Summary of lattice parameter a and band gap across crystals of space group P3m1 that contain phosphorus

Entries: 9 crystals of space group P3m1 that contain phosphorus. Columns: lattice parameter a and band gap, as calculated with PBEsol+D3(BJ) in GPAW. Mean atomic mass comes from the formula alone, not from the calculations.

\begin{tabular}{lrrr}
\hline
crystal & a (Å) & band gap (eV) & mean atomic mass (u) \\
\hline
Al2InP3 & 3.9297 & 1.096 & 43.6 \\
Ga3BiSbP & 4.1748 & 0.000 & 95.1 \\
Ga3SbPN & 3.7384 & 0.000 & 62.7 \\
Al4Ga2As5P & 3.9501 & 1.130 & 54.4 \\
In2BAsP2 & 3.8363 & 0.000 & 62.9 \\
Hg2PI & 4.3032 & 0.000 & 139.8 \\
AlIn2AsP2 & 4.0643 & 0.780 & 65.6 \\
GaIn2AsP2 & 4.0648 & 0.172 & 72.7 \\
GaBSbP & 3.7159 & 0.580 & 58.3 \\
\hline
\end{tabular}

The band gap tends to fall as the mean atomic mass rises, with some exceptions. GaIn2AsP2 and Ga3SbPN run against this: GaIn2AsP2 has the higher mean atomic mass (72.7 u against 62.7 u), yet its band gap is larger, 0.172 eV against 0.000 eV. The 3 crystals that contain aluminium have a mean band gap of 1.002 eV. The others average 0.125 eV.